# Minimum direct gaps for crystals of two elements

This table holds calculated minimum direct gaps for 11 crystals of two elements. The method is vdW-DF-cx, and the program is VASP. Structural relaxation used a different method, PBEsol. Unlike the other columns, mean atomic mass is taken from the formula rather than calculated.

| crystal | structure | mean atomic mass (u) | minimum direct gap (eV) |
|---|---|---|---|
| ZrO2 | P4_2/nmc | 41 | 4.16 |
| Y2O3 | R-3c | 45 | 4.65 |
| SiC | P6_3mc | 20 | 3.30 |
| Ba5P4 | Pnma | 90 | 1.04 |
| HfO2 | rutile | 70 | 3.91 |
| In2O3 | R-3c | 56 | 1.26 |
| SnO2 | rutile | 50 | 0.98 |
| PbTe | rock salt | 167 | 0.68 |
| BN | zinc blende | 12 | 8.89 |
| MgTe | wurtzite | 76 | 2.53 |
| Al2O3 | R-3c | 20 | 6.19 |

A larger minimum direct gap tends to go with a lower mean atomic mass. Compare MgTe with SnO2. With 2.53 eV, MgTe has the larger minimum direct gap (against 0.98 eV), yet its mean atomic mass of 76 u is higher than the 50 u of SnO2.